What follows is a table of 9 crystals that contain sulfur together with their effective electron mass, density and volume per atom. The values are not measured but calculated, using vdW-DF as implemented in SIESTA 5.4.2. The column of mean atomic masses is derived from the formulae and does not depend on the calculations.

```
crystal            electron mass (mₑ)  density (g/cm³)  mean atomic mass (u)  volume per atom (Å³)
KPH2SO3 (Cm)                     0.48            2.102                    19                15.022
Li8Ge2SO7 (Pm)                   0.56            2.748                    19                11.575
Li4GeS3O (Cmc2_1)                1.00            2.239                    24                17.518
Li4GeS4 (Cmcm)                   0.72            2.099                    25                20.102
Zr3HfS8 (P-4m2)                  0.23            4.500                    59                21.790
MgCdSeS (P3m1)                   0.16            3.742                    62                27.486
ZnCdSeS (P3m1)                   0.10            4.645                    72                25.812
LaAuS2 (Pnnm)                    0.48            6.104                   100                27.201
HgS (P3_221)                     0.44            7.982                   116                24.199
```

The effective electron masses range from 0.10 mₑ for ZnCdSeS up to 1.00 mₑ for Li4GeS3O. The effective electron mass and the volume per atom tend to run in opposite directions: where the effective electron mass is larger, the volume per atom is mostly smaller.

Compare LaAuS2 and Zr3HfS8. Although the effective electron mass of LaAuS2 is larger (0.48 mₑ against 0.23 mₑ), its volume per atom (27.201 Å³) is larger than the 21.790 Å³ of Zr3HfS8. A mean effective electron mass of 0.76 mₑ is found for the 3 crystals that contain germanium, and of 0.32 mₑ for the rest.

A calculation of this kind cannot decide whether a crystal can be made, and some of the crystals here exist only on paper.